## Table: surface energy, mean nearest-neighbour distance and minimum direct gap of films with (10-10) faces

For 8 films with (10-10) faces, the surface energy, mean nearest-neighbour distance and minimum direct gap were calculated with HSE06 using the unnamed code, and the results are collected in the table below.

```
crystal,crystal structure,film,surface energy (J/m²),mean nearest-neighbour distance (Å),minimum direct gap (eV)
K2Ge2Pb2O7(10-10),P-3,15.0 Å,0.60,1.96,3.81
SrNiO3(10-10),P6_3mc,18.5 Å,0.63,1.99,3.33
CsIBr2(10-10),R-3m,14.8 Å,0.07,2.96,2.98
AlCuO2(10-10),P6_3/mmc,12.3 Å,0.96,1.86,3.62
ZrGe2O6(10-10),P-31m,12.7 Å,1.57,1.86,4.70
Mg3N2(10-10),P6_3/mmc,12.0 Å,1.39,2.04,1.26
AlAgO2(10-10),P6_3/mmc,10.0 Å,0.82,1.93,3.46
In2S3(10-10),R-3c,7.6 Å,0.22,2.47,2.52
```

At the top of the range for surface energy is ZrGe2O6(10-10), with 1.57 J/m². At the bottom is CsIBr2(10-10), with 0.07 J/m². There is a general tendency for the mean nearest-neighbour distance to fall as the surface energy rises: a higher surface energy mostly goes with a smaller mean nearest-neighbour distance. The trend does not hold everywhere. Compare Mg3N2(10-10) and K2Ge2Pb2O7(10-10), with a surface energy of 1.39 J/m² and 0.60 J/m² respectively. Although Mg3N2(10-10) has the higher surface energy, its mean nearest-neighbour distance of 2.04 Å is larger than the 1.96 Å found for K2Ge2Pb2O7(10-10).